Calculated mean nearest-neighbour distance, formation energy and density for crystals that contain rhodium

For 12 crystals that contain rhodium, the mean nearest-neighbour distance, formation energy and density were computed at the r2SCAN level with VASP. The values are given in the table. The column for mean atomic mass followed from the composition alone and did not depend on the calculations.

```
crystal                mean nearest-neighbour distance (Å)  formation energy (eV/atom)  density (g/cm³)  mean atomic mass (u)
Rh3Ru (Cu3Au type)                                   2.686                      0.0399            12.41                102.45
NbV3Rh12 (Im-3m)                                     2.666                     -0.4486            11.17                 92.54
TiV3Rh12 (Im-3m)                                     2.664                     -0.4866            10.94                 89.73
AlGaRh2 (P-3m1)                                      2.575                     -0.9483             9.39                 75.63
LaRhSn3 (I4mm)                                       2.746                     -0.7028             7.91                119.59
La2In8Rh (P4/mmm)                                    3.081                     -0.5851             7.76                118.12
YRhAs (I4_1md)                                       2.624                     -1.2391             7.42                 88.91
ScRhTe (half-Heusler)                                2.720                     -1.2055             7.38                 91.82
Al4Co3Rh (Im-3m)                                     2.485                     -0.6907             6.81                 48.45
Al3NiCuRh (Cmcm)                                     2.463                     -0.5182             6.54                 51.02
ScRhS (half-Heusler)                                 2.557                     -1.1484             5.81                 59.98
Al3Rh (Cu3Au type)                                   2.717                     -0.5548             5.38                 45.96
```

The calculations placed La2In8Rh at the top of the range in mean nearest-neighbour distance, with 3.081 Å, and Al3NiCuRh at the bottom, with 2.463 Å. The data showed a general tendency for the mean atomic mass to be higher where the mean nearest-neighbour distance was larger. Against this tendency, the mean nearest-neighbour distance of Al3Rh (2.717 Å) exceeded that of AlGaRh2 (2.575 Å), while the mean atomic mass of Al3Rh, at 45.96 u, was lower than that of AlGaRh2, at 75.63 u. A close match in mean nearest-neighbour distance between ScRhTe (2.720 Å) and Al3Rh (2.717 Å) was not reflected in the mean atomic mass, which was 91.82 u and 45.96 u, respectively.